**Calculated density, maximum zone-centre phonon frequency without LO shift and mean nearest-neighbour distance of crystals of space group Amm2**

For 16 crystals of space group Amm2, we calculated the density, maximum zone-centre phonon frequency without LO shift and mean nearest-neighbour distance with PBEsol, using the unnamed code. The results are collected in the table below.

| crystal | density (g/cm³) | max. phonon at Γ, no LO shift (cm⁻¹) | mean nearest-neighbour distance (Å) |
|---|---|---|---|
| CoRh | 11.09 | 270 | 2.511 |
| CaGeSnPb5O2 | 9.00 | 401 | 2.531 |
| NiPdSi | 8.54 | 413 | 2.339 |
| RuWO5 | 6.78 | 902 | 1.877 |
| SrTi2PbO6 | 6.70 | 720 | 2.015 |
| ZrV3CN3 | 6.53 | 742 | 2.023 |
| B4Sb3As | 6.00 | 664 | 2.166 |
| MgHgH3F | 5.74 | 1458 | 1.896 |
| BaSrTi2O6 | 5.66 | 718 | 2.062 |
| Ga4Sb3As | 5.52 | 232 | 2.555 |
| CsNO | 4.50 | 1469 | 1.867 |
| MoSiO5 | 4.31 | 897 | 1.803 |
| Ti3SiN2 | 4.15 | 688 | 2.082 |
| Si5Sn3 | 4.14 | 434 | 2.466 |
| Al4Sb3As | 4.13 | 348 | 2.570 |
| Al12CuRu | 3.71 | 424 | 2.558 |

Among these crystals, CsNO has the highest maximum zone-centre phonon frequency without LO shift, 1469 cm⁻¹, and Ga4Sb3As the lowest, 232 cm⁻¹. In general, the maximum zone-centre phonon frequency without LO shift is lower where the mean nearest-neighbour distance is larger, with some exceptions.

Compared with CoRh, Al12CuRu has a larger mean nearest-neighbour distance (2.558 Å versus 2.511 Å) but a maximum zone-centre phonon frequency without LO shift that is higher (424 cm⁻¹ versus 270 cm⁻¹), contrary to the general tendency. Although the mean nearest-neighbour distance of RuWO5 (1.877 Å) is close to that of CsNO (1.867 Å), their maximum zone-centre phonon frequencies without LO shift differ clearly, at 902 cm⁻¹ and 1469 cm⁻¹.

The calculations say nothing about whether all of these crystals can be made, and several of them exist so far only on paper.